Calculated values of the gap between filled and empty levels and maximum atomic spin moment are reported for 9 point defects in crystals that contain carbon. All calculations were performed with VASP 6.6.1 at the HSE06 level. Prior to these calculations, all structures were relaxed with PBE.

```
crystal,crystal structure,defect,gap between filled and empty levels (eV),max. spin moment of an atom (μB)
Si4SnC5,R3m,"Li interstitial, cell of 31 atoms",0.000,0.0
Al6C3N2,R-3m,"N vacancy, cell of 32 atoms",0.000,0.0
AlAuC2N4,C2/m,"N vacancy (site 1 of 2), cell of 23 atoms",0.419,0.1
C,–,"As-doped, sheet, cell of 32 atoms",0.940,0.1
TiSi5C6,P3m1,5.56% B,0.000,0.3
SiC7,P-42m,"H interstitial, +0.8% biaxial strain in the (001) plane, cell of 33 atoms",1.490,0.4
Si5SnC6,P3m1,"C interstitial, cell of 37 atoms",1.125,0.4
SnC,zinc blende,"Sn vacancy, cell of 31 atoms",0.413,0.4
NiCO3,R-3c,"Co-doped, cell of 40 atoms",4.714,2.7
```

A broad positive correlation between maximum atomic spin moment and gap between filled and empty levels is observed, with a larger maximum atomic spin moment mostly going together with a larger gap between filled and empty levels. One counterexample is found in the Sn vacancy in SnC, whose maximum atomic spin moment is larger than that of As-doped C (0.4 μB against 0.1 μB) while its gap between filled and empty levels is smaller (0.413 eV against 0.940 eV).